Band gap and effective electron mass for crystals that contain oxygen, as calculated

Calculations with rSCAN in Quantum ESPRESSO give the band gap and effective electron mass for the 14 crystals that contain oxygen in the table below. Before these calculations, the structures were relaxed with a different method, r2SCAN. The mean atomic mass column is read off the formula of each crystal and was not calculated.

| crystal | band gap (eV) | mean atomic mass (u) | electron mass (mₑ) |
|---|---|---|---|
| NaNbO3 (R3m) | 2.8 | 33 | 0.775 |
| TiO2 (P6_222) | 4.0 | 27 | 1.217 |
| SrCaO2 (R-3m) | 3.9 | 40 | 0.539 |
| KTaO3 (cubic perovskite) | 2.3 | 54 | 0.402 |
| HfTi2SiO8 (Pm) | 2.2 | 36 | 1.108 |
| SiO2 (P6_3/mmc) | 6.0 | 20 | 0.593 |
| SrTiO3 (cubic perovskite) | 2.4 | 37 | 0.603 |
| KNaTa2O6 (R3) | 4.6 | 52 | 3.348 |
| SrAu2O4 (I4_1/a) | 1.9 | 78 | 2.147 |
| NaTaO3 (R-3) | 4.8 | 50 | 2.236 |
| SrO (rock salt) | 3.8 | 52 | 0.515 |
| CaTiO3 (cubic perovskite) | 2.4 | 27 | 0.582 |
| BaTiO3 (cubic perovskite) | 2.3 | 47 | 0.634 |
| BaSrTi2O6 (I4mm) | 2.3 | 42 | 0.642 |

The effective electron mass ranges from 0.402 mₑ for KTaO3 up to 3.348 mₑ for KNaTa2O6. For these crystals, the effective electron mass does not rise or fall in any regular way with the band gap. The mean effective electron mass is 2.120 mₑ for the 3 crystals that contain sodium and 0.817 mₑ for all the others.